### Maximum atomic spin moments in crystals of three elements

This table covers 12 crystals of three elements. Its columns hold the maximum atomic spin moments, which we obtain from LDA calculations in CP2K. The calculations start from crystal structures that PBE+D3(BJ) has already relaxed. We obtain the mean atomic mass from the formula alone, not from the calculations.

| crystal | structure | mean atomic mass (u) | max. spin moment of an atom (μB) |
|---|---|---|---|
| VCrS4 | P-6m2 | 38.53 | 0.0 |
| VNiS4 | P-6m2 | 39.65 | 0.0 |
| CoSO | P3m1 | 35.66 | 0.3 |
| CuSiO3 | Pmma | 27.93 | 0.6 |
| VTeSe | P-3m1 | 85.84 | 1.0 |
| VSn3S8 | P-3m1 | 55.30 | 1.2 |
| VSnS4 | P3m1 | 49.65 | 1.3 |
| Fe2TeSe | P4/nmm | 79.57 | 2.2 |
| Fe4Te3Se | P4mm | 85.64 | 2.3 |
| Fe2AsI | P4mm | 78.38 | 2.5 |
| MnBi2Te4 | R-3m | 140.47 | 4.6 |
| MnPbI4 | R-3m | 128.29 | 4.8 |

If we take the 5 crystals that contain sulfur, their maximum atomic spin moment averages 0.6 μB. The rest average 2.6 μB. On the whole, the crystals with the higher mean atomic mass also have the larger maximum atomic spin moment. VTeSe and Fe2AsI break the tendency. The mean atomic mass is higher for VTeSe (85.84 u, against 78.38 u), while the maximum atomic spin moment is smaller for VTeSe (1.0 μB, against 2.5 μB).